**Crystals that contain gallium, effective electron mass and effective hole mass**

We ran mBJ calculations in VASP 6.6.1 for 15 crystals that contain gallium. The table gives the resulting effective electron mass and effective hole mass for each of them. All calculations start from structures relaxed beforehand with PBE.

\begin{tabular}{lrr}
\hline
crystal & electron mass (mₑ) & hole mass (mₑ) \\
\hline
Cs4GaB3Se12 (P1) & 2.659 & 2.26 \\
ScAlGaN3 (Cmcm) & 0.762 & 0.54 \\
CsGaTeSe (Fmmm) & 0.570 & 0.72 \\
Li2GaInO4 (C222\_1) & 0.514 & 2.07 \\
Sc3AlGa4S12 (R3) & 0.429 & 1.54 \\
Al5GaN6 (P31m) & 0.324 & 0.79 \\
AlGa2BAs4 (Pm) & 0.242 & 0.21 \\
Al2GaIn2N5 (Cm) & 0.232 & 1.07 \\
Al6GaBAs8 (P-42m) & 0.212 & 0.28 \\
AlGaIn6N8 (Cm) & 0.145 & 0.41 \\
Ga4SbAsP2 (Cm) & 0.122 & 0.20 \\
GaIn4N5 (R3m) & 0.093 & 0.26 \\
Al2Ga3Sb2As3 (Imm2) & 0.092 & 0.30 \\
Ga5As4P (I-4) & 0.089 & 0.19 \\
Al2GaIn2Sb5 (Cm) & 0.057 & 0.13 \\
\hline
\end{tabular}

Of all crystals here, Al2GaIn2Sb5 comes out with the smallest effective hole mass, 0.13 mₑ. At the other end is Cs4GaB3Se12, with 2.26 mₑ. On the whole, a larger effective hole mass tends to come with a larger effective electron mass. Sc3AlGa4S12 and ScAlGaN3 go against this tendency. With an effective hole mass of 1.54 mₑ, Sc3AlGa4S12 is above ScAlGaN3 (0.54 mₑ), while the effective electron mass of Sc3AlGa4S12, 0.429 mₑ, is smaller than that of ScAlGaN3, 0.762 mₑ. If you take only the 5 crystals that contain arsenic, the mean effective hole mass is 0.24 mₑ, compared with 0.98 mₑ for the rest. Not all of these crystals may be possible to make, and calculations of this kind can't tell us which. Some exist only on paper.